**Calculated net spin moment per atom, band gap and formation energy for crystals that contain cadmium**

This table holds the net spin moment per atom, band gap and formation energy of 10 crystals that contain cadmium, calculated with LDA in VASP.

```
crystal        structure  net moment per atom (μB)  band gap (eV)  formation energy (eV/atom)
CdCoF4            P4/mmm                       0.0           0.78                      −1.996
Sr3CdIrO6           R-3c                       0.0           0.00                      −2.361
Sr6MgCdIr2O12        R32                       0.1           0.00                      −2.513
Zn4CdCuO6             R3                       0.1           0.00                      −1.408
Tm2CdS4           spinel                       0.5           0.00                      −1.549
TmCd           CsCl type                       0.6           0.00                      −0.395
CdCoO2            P4/nmm                       0.8           0.00                      −0.887
MnCdTeSe            R-3m                       0.8           0.00                      −0.107
Mn3Cd2Fe3          P-6m2                       0.9           0.00                       0.369
LaDyZnCd           F-43m                       1.2           0.00                      −0.273
```

- As a rule in this table, a higher formation energy goes together with a larger net spin moment per atom.
- I note CdCoF4 against Sr6MgCdIr2O12 as an exception: the formation energy is −1.996 eV/atom vs. −2.513 eV/atom, so the formation energy of CdCoF4 is higher, while its net spin moment per atom, 0.0 μB, is smaller than the 0.1 μB I get for Sr6MgCdIr2O12.
- Mn3Cd2Fe3 has the highest formation energy in the table, 0.369 eV/atom, and Sr6MgCdIr2O12 has the lowest formation energy, −2.513 eV/atom.
- Taking only the 4 crystals that contain oxygen, I get a mean formation energy of −1.792 eV/atom, against −0.658 eV/atom for all other entries.